The maximum zone-centre phonon frequency without LO shift, Poisson's ratio and elastic constant C13 of 13 crystals of four elements are listed below. They were computed with MACE 0.3.16, using MACE-MPA-0+D3(BJ).

```
crystal      structure  max. phonon at Γ, no LO shift (cm⁻¹)  Poisson's ratio  C13 (GPa)
MgZnGe2O6           R3                                668.97             0.30       85.2
KLaSn2O6        P4/mmm                                736.56             0.27       98.2
AlInCu2O4        P-3m1                                732.45             0.36       96.0
Cs2ZnS2O6         R-3m                                848.00             0.34       24.9
YScCO           P6_3mc                                560.65             0.33       95.4
In4SbAs2P         P3m1                                316.36             0.34       34.0
LaGaB2O6            R3                               1225.10             0.36       70.8
Lu2GaInO6        P-3m1                                643.32             0.43       77.6
Ga2In2Sb3As        R3m                                213.88             0.32       30.6
Ba2Ti3PbO9       P-3m1                                739.86             0.26      101.7
NaTaSO2         P4/mmm                                496.75             0.26       45.3
Cs2HgS2O6         R-3m                                825.23             0.41       21.9
AlGaBi2O6          R-3                                681.98             0.27       51.8
```

No clear link between the Poisson's ratio and the maximum zone-centre phonon frequency without LO shift can be seen here. At the top of the range in maximum zone-centre phonon frequency without LO shift stands LaGaB2O6, with 1225.10 cm⁻¹. At the bottom stands Ga2In2Sb3As, with 213.88 cm⁻¹. Among the crystals, 4 contain indium. Their mean maximum zone-centre phonon frequency without LO shift is 476.50 cm⁻¹, against 753.68 cm⁻¹ for the rest.